For 8 oxygen-doped crystals, the table gives the change in volume per atom, distance to the site's neighbours and density of states near the Fermi level as obtained from PBEsol calculations carried out with the unnamed plane-wave code.

| crystal | crystal structure | defect | change in volume (%) | mean distance to neighbours (Å) | DOS within 0.4 eV of the Fermi level (states/eV per atom) |
|---|---|---|---|---|---|
| Ni3P | I-4 | O-doped, cell of 32 atoms | -0.6 | 2.3389 | 0.74 |
| WN | wurtzite | O-doped, cell of 36 atoms | -0.1 | 2.1023 | 0.63 |
| BaN2 | C2/c | O-doped, cell of 24 atoms | -0.6 | 1.3790 | 0.51 |
| In2FeS4 | spinel | O-doped, cell of 28 atoms | -2.9 | 1.9891 | 0.38 |
| Zr2Hf3N5 | R-3m | O-doped, cell of 30 atoms | 0.1 | 2.3326 | 0.31 |
| ZrHf5CN5 | Cm | O-doped, cell of 48 atoms | -0.2 | 2.3406 | 0.29 |
| Ti4C3N | Pm-3m | O-doped, cell of 32 atoms | 0.1 | 2.1845 | 0.25 |
| Ir3S8 | R-3 | O-doped, cell of 33 atoms | -1.1 | 2.1962 | 0.25 |

With 2.3389 Å and 2.3326 Å, O-doped Ni3P and O-doped Zr2Hf3N5 are close in distance to the site's neighbours, yet their density of states near the Fermi level is 0.74 states/eV per atom and 0.31 states/eV per atom respectively. If the crystals are sorted by distance to the site's neighbours, their density of states near the Fermi level shows no clear pattern.